Table of volume per atom and bulk modulus for crystals of space group P-6m2 that contain selenium

This table collects calculated volume per atom and bulk modulus for 8 crystals of space group P-6m2 that contain selenium. All values come from LDA calculations carried out in CP2K 2026.2.

```
crystal   volume per atom (Å³)  bulk modulus (GPa)
CrMoSe4                  18.81                51.4
MoTeSe                   22.16                49.2
Mo2Te3Se                 23.41                46.8
Ga2SeS                   22.17                35.1
Al2SeS                   22.39                33.9
In2SeS                   26.64                32.1
GaSe                     23.69                31.5
InSe                     28.22                29.3
```

On the whole, the volume per atom is smaller where the bulk modulus is higher. One exception is Mo2Te3Se: its bulk modulus of 46.8 GPa is higher than the 35.1 GPa of Ga2SeS, but its volume per atom, 23.41 Å³, is larger than that of Ga2SeS, 22.17 Å³. For Al2SeS 22.39 Å³, Ga2SeS 22.17 Å³, In2SeS 26.64 Å³, where one element moves down its group, the volume per atom shows no consistent trend.